The following table contains calculated minimum direct gap and effective electron mass for 14 single layers. All calculations used rev-vdW-DF2 and were run in VASP 6.6.1.

| crystal | minimum direct gap (eV) | electron mass (mₑ) |
|---|---|---|
| Bi3SbTe6 | 1.1 | 0.09 |
| BiSb5Te7Se2 | 0.9 | 0.11 |
| PbBi2Se4 | 1.2 | 0.11 |
| Ga3InSe4 | 1.8 | 0.16 |
| GaIn3Se4 | 1.6 | 0.17 |
| ZnPtO2 | 1.2 | 0.17 |
| AlSe | 2.7 | 0.34 |
| InSiTe3 | 0.9 | 0.34 |
| W2Se3S | 1.6 | 0.43 |
| CdCl2 | 3.8 | 0.46 |
| ZrS2 | 1.7 | 0.49 |
| WMoTe2S2 | 1.4 | 0.50 |
| AsPO4 | 4.3 | 1.67 |
| NbSn2BiO6 | 2.9 | 5.12 |

In most cases, a crystal whose effective electron mass is larger also has a minimum direct gap that is larger. WMoTe2S2 and AlSe provide a counterexample. The effective electron mass of WMoTe2S2 is larger (0.50 mₑ against 0.34 mₑ), but the minimum direct gap of WMoTe2S2 is smaller (1.4 eV against 2.7 eV). Another such case involves InSiTe3 and Ga3InSe4. Here InSiTe3 has the larger effective electron mass (0.34 mₑ versus 0.16 mₑ), whereas its minimum direct gap (0.9 eV) is smaller than that of Ga3InSe4 (1.8 eV). A mean minimum direct gap of 1.1 eV is found for the 4 crystals that contain tellurium, and a mean of 2.3 eV for all others.